For 17 crystals that contain ruthenium, the density and degree of spin polarisation near the Fermi level were calculated with PBE in Quantum ESPRESSO 7.5 and are given below.

```
crystal     structure  density (g/cm³)  degree of spin polarisation (%)
Ca2NbRuO6        I4/m              5.1                            93.11
Ti2FeRuO6          R3              5.5                            99.28
LiLaRu2O6      P4/mmm              6.1                            14.94
Al2RuBiO6          R3              7.1                            97.73
Cr6PdRuN2      P4/mmm              8.0                            21.73
Cu6PdRuN2      P4/mmm              8.8                            65.86
PdRuSi          P-62m              9.2                            10.10
Ru2Ge3         I4/mmm              9.4                            12.75
Co2PdRuGe2      P-6m2              9.6                            49.53
NiCu2Ru        P4/mmm              9.7                            45.15
CoNi2Ru          Cmmm              9.8                            41.00
CoNiRu           P3m1             10.0                            18.89
MnAlRu6        P4/mmm             10.4                             7.21
Co2NiRu3        P-3m1             10.6                             7.63
CoAgRu2          Pmmm             10.8                             9.71
TaRuC2         P4/mmm             11.9                            25.14
IrRu        CsCl type             16.5                             1.52
```

Where the degree of spin polarisation near the Fermi level is higher, the density is usually lower. Co2PdRuGe2 and LiLaRu2O6 do not follow this: Co2PdRuGe2 has the higher degree of spin polarisation near the Fermi level (49.53 % against 14.94 %), but its density is higher (9.6 g/cm³ against 6.1 g/cm³). Of all entries, the degree of spin polarisation near the Fermi level is highest for Ti2FeRuO6, at 99.28 %, and lowest for IrRu, at 1.52 %. The 4 crystals that contain oxygen have a mean degree of spin polarisation near the Fermi level of 76.27 %. For the others, the mean is 24.32 %.